I ran 12 crystals of space group I-4m2 through VASP at the LDA level. The table gives their birefringence, refractive index, volume per atom and elastic constant C44.

| crystal | birefringence, extraordinary less ordinary index | long-wavelength refractive index | volume per atom (Å³) | C44 (GPa) |
|---|---|---|---|---|
| TaNbB2O8 | -0.0235 | 2.346 | 8.670 | 164.96 |
| ScTaSi2O8 | 0.0571 | 2.091 | 10.167 | 114.70 |
| LuTaSi2O8 | 0.0729 | 2.052 | 10.609 | 103.85 |
| YTaSi2O8 | 0.0774 | 2.042 | 10.783 | 98.31 |
| HfSiO4 | 0.0379 | 1.972 | 11.003 | 54.02 |
| SnSiO4 | 0.0256 | 1.894 | 11.009 | 65.87 |
| Hf2SiSnO8 | 0.1285 | 2.080 | 11.584 | 55.68 |
| HfGeO4 | 0.0122 | 2.046 | 11.970 | 44.14 |
| ZrGeO4 | 0.0229 | 2.093 | 12.195 | 37.86 |
| ScTaO4 | -0.0847 | 2.199 | 12.828 | 31.34 |
| LuTaO4 | -0.1022 | 2.120 | 13.685 | 21.41 |
| YTaO4 | -0.1091 | 2.127 | 14.309 | 4.93 |

- Volume per atom and elastic constant C44 tend to go opposite ways. Where the volume per atom is larger, the elastic constant C44 is usually lower.
- HfSiO4 and SnSiO4 are a counterexample. With 11.009 Å³ against 11.003 Å³, SnSiO4 has the larger volume per atom. But its elastic constant C44 is higher: 65.87 GPa, against 54.02 GPa for HfSiO4.
- The highest elastic constant C44 in the table belongs to TaNbB2O8 (164.96 GPa). The lowest belongs to YTaO4 (4.93 GPa).